**Computed effective electron masses for crystals that contain silicon**

The table below lists the effective electron masses of 13 crystals that contain silicon, calculated with PBE in CP2K 2026.2. The structures used here come from an earlier relaxation with PBEsol, a different method. Mean atomic masses were taken from the formulas, not from the calculations.

```
crystal,structure,mean atomic mass (u),electron mass (mₑ)
SiSn3O8,C2/m,42.7,0.210
Mg2SiGeN4,Pc,25.7,0.302
Hf5SiN8,R-3m,73.8,0.349
SiC,P6_3mc,20.0,0.358
MgSiO3,C2/m,20.1,0.383
Mg2SiO4,spinel,20.1,0.387
SnSiO4,P6_3mc,35.1,0.454
CsSi,I4_1/acd,80.5,0.485
SiGeO4,C222_1,27.5,0.524
Y2Si2O7,C2/m,31.5,0.527
Hf3Si3N8,P-6,52.3,0.534
TiSiO4,Pmn2_1,23.3,1.159
Zr2SiGeO8,I-4,34.3,1.553
```

Zr2SiGeO8 has the largest effective electron mass, 1.553 mₑ, and SiSn3O8 the smallest, 0.210 mₑ. There is no clear tendency between mean atomic mass and effective electron mass among these crystals.